The table lists the density of states near the Fermi level and work function of 6 films that contain phosphorus, calculated with rev-vdW-DF2 in VASP. The calculations were carried out on structures relaxed with PBE.

| crystal | crystal structure | film | DOS within 0.2 eV of the Fermi level (states/eV per atom) | work function (eV) |
|---|---|---|---|---|
| AlIn2SbP2(100) | I4mm | 7.4 Å | 0.3 | 5.1 |
| In2SbP(11-20) | R-3m | 8.0 Å | 0.5 | 4.4 |
| WP2(100) | C2/m | 11.2 Å | 0.5 | 4.9 |
| Ir2P(111) | antifluorite | 6.5 Å | 0.5 | 5.2 |
| CoWP(100) | Pnma | 11.6 Å | 0.8 | 5.2 |
| TaNbAsP(010) | Imm2 | 5.1 Å | 1.0 | 4.7 |

No clear relation between the work function and the density of states near the Fermi level was found in this table. Of the crystals listed, TaNbAsP(010) had the highest density of states near the Fermi level (1.0 states/eV per atom) and AlIn2SbP2(100) the lowest (0.3 states/eV per atom).